The table lists the mean nearest-neighbour distance and surface energy of 13 films that contain gallium. All values were calculated with PET-MAD-S 1.6 in UPET 0.3.1.

| crystal | crystal structure | film | mean nearest-neighbour distance (Å) | surface energy (J/m²) |
|---|---|---|---|---|
| Ga2InN3(10-10) | P-3m1 | 5.3 Å | 1.9011 | 2.055 |
| Ga2AsN(110) | C2/m | 10.2 Å | 1.9328 | 0.880 |
| GaInN2(11-20) | P3m1 | 5.0 Å | 1.9354 | 1.523 |
| GaInP2(11-20) | R3m | 4.1 Å | 2.3495 | 0.605 |
| Al2Ga3Sb3As2(11-20) | R3m | 4.3 Å | 2.5059 | 0.526 |
| GaIn4Sb2P3(11-20) | R3m | 4.3 Å | 2.5077 | 0.415 |
| HfGaNi(10-10) | P-62m | 11.8 Å | 2.5262 | 2.373 |
| GaInBiAs(11-20) | R3m | 4.5 Å | 2.5424 | 0.392 |
| TaNbGa6(010) | C2/m | 5.7 Å | 2.6451 | 1.700 |
| AlGaInSb3(11-20) | P3m1 | 6.6 Å | 2.6770 | 0.559 |
| Ta3Ga2(100) | P4/mbm | 3.4 Å | 2.7117 | 2.703 |
| Ti6Al5Ga(001) | C2/m | 17.8 Å | 2.7842 | 1.915 |
| ScGa(110) | CsCl type | 4.7 Å | 2.8965 | 1.211 |

- Knowing the mean nearest-neighbour distance of a crystal here gave no clear indication of its surface energy.
- ScGa(110) came out with the largest mean nearest-neighbour distance (2.8965 Å), while Ga2InN3(10-10) had the smallest (1.9011 Å).
- TaNbGa6(010) and AlGaInSb3(11-20) had nearly the same mean nearest-neighbour distance (2.6451 Å and 2.6770 Å) but clearly different surface energies (1.700 J/m² and 0.559 J/m²).